**Calculated defect formation energy and maximum gap near the Fermi level of point defects in crystals that contain silicon**

All of the numbers in the following table come from calculations with PBEsol, run in Quantum ESPRESSO 7.5. They give the defect formation energy and maximum gap near the Fermi level of 12 point defects in crystals that contain silicon.

```
crystal     crystal structure                                                                                     defect  defect formation energy (eV)  max. gap near the Fermi level (eV)
Si5Ge                    P3m1                                                           F interstitial, cell of 25 atoms                        -1.457                               0.527
GeSiC2                   P3m1  Si-on-Ge antisite (site 1 of 2), −1% biaxial strain in the (0001) plane, cell of 32 atoms                        -1.391                               1.585
Si13Ge                     Cm                                         Ge-on-Si antisite (site 4 of 13), cell of 42 atoms                        -0.001                               0.491
TiSiC2                   P3m1                                                          Ti interstitial, cell of 37 atoms                         1.605                               0.967
Si3Ge3N8                   R3                                                           H interstitial, cell of 29 atoms                         2.345                               2.982
SiC                    P6_3mc                                           C-on-Si antisite (site 2 of 3), cell of 48 atoms                         3.241                               1.727
Si4Ge                    Imm2                                                          Si interstitial, cell of 31 atoms                         3.313                               0.315
SiGeSn2O8                Cmmm                                  O vacancy (next to 1 Ge, 1 Si and 1 Sn), cell of 23 atoms                         3.687                               1.867
Ca3SiO5                   R3m                                                  O vacancy (site 5 of 9), cell of 26 atoms                         5.798                               2.579
CaLi2SiO4               I-42m                                                               Ca vacancy, cell of 31 atoms                         9.333                               5.458
La2Ti2SiO9               C2/m                                                 Ti vacancy (site 1 of 2), cell of 27 atoms                        15.086                               2.623
Si3GeO8                   P-4                                                 Si vacancy (site 1 of 2), cell of 23 atoms                        15.657                               2.728
```

There is a clear trend between the maximum gap near the Fermi level and the defect formation energy. On the whole, the crystals with a larger maximum gap near the Fermi level also show a higher defect formation energy. Not every pair follows the trend, however. The Si-on-Ge antisite in GeSiC2 has a larger maximum gap near the Fermi level than the Si interstitial in Si4Ge, with 1.585 eV compared with 0.315 eV, but its defect formation energy of -1.391 eV is lower than the 3.313 eV of the Si interstitial in Si4Ge. The defects considered are neutral, and each energy is given for atoms that are exchanged with the pure elements.